## Density and formation energy of crystals of space group P1

For 14 crystals of space group P1 I calculated the density and formation energy with PET-OMat-S, running the calculations in UPET 0.3.1. The table lists the results. Note on the mean atomic mass: it is derived from the formula, not from the calculations.

| crystal | density (g/cm³) | mean atomic mass (u) | formation energy (eV/atom) |
|---|---|---|---|
| Al8AgAu4Pt3 | 10.34 | 106 | -0.5738 |
| PtPb3P2 | 9.18 | 146 | -0.0112 |
| YGa9In2N12 | 5.95 | 46 | -0.4494 |
| AlGaIn3Sb5 | 5.16 | 105 | -0.1173 |
| AlGaIn2Se3S3 | 4.89 | 66 | -0.5615 |
| MgZnCd2Te2S2 | 4.62 | 79 | -0.6980 |
| YSc2AlN4 | 4.55 | 33 | -1.5997 |
| AlGaIn2As2P2 | 4.48 | 67 | -0.3251 |
| AlGaIn2AsP3 | 4.23 | 62 | -0.3425 |
| Si2GeN4 | 3.87 | 26 | -0.8074 |
| Li6Sb2Se5S | 3.67 | 51 | -0.8775 |
| Si10GeSnC8 | 3.67 | 28 | 0.2166 |
| SiP2C | 2.65 | 26 | 0.2158 |
| Al6GaBP8 | 2.60 | 31 | -0.4962 |

The density is highest for Al8AgAu4Pt3, at 10.34 g/cm³, and lowest for Al6GaBP8, at 2.60 g/cm³. I see a tendency for crystals with a higher density to have a higher mean atomic mass too, with some exceptions. Against this tendency, the mean atomic mass of YGa9In2N12 (46 u) is lower than that of AlGaIn2As2P2 (67 u), although YGa9In2N12 has a higher density (5.95 g/cm³ against 4.48 g/cm³). Its atoms taking up more room (24.956 Å³ per atom against 12.948 Å³ for YGa9In2N12) is what makes AlGaIn2As2P2 the less dense crystal, even with its heavier atoms. Density is simply the mean atomic mass divided by the volume per atom. The 3 crystals that contain silicon have a mean density of 3.40 g/cm³, the others one of 5.42 g/cm³.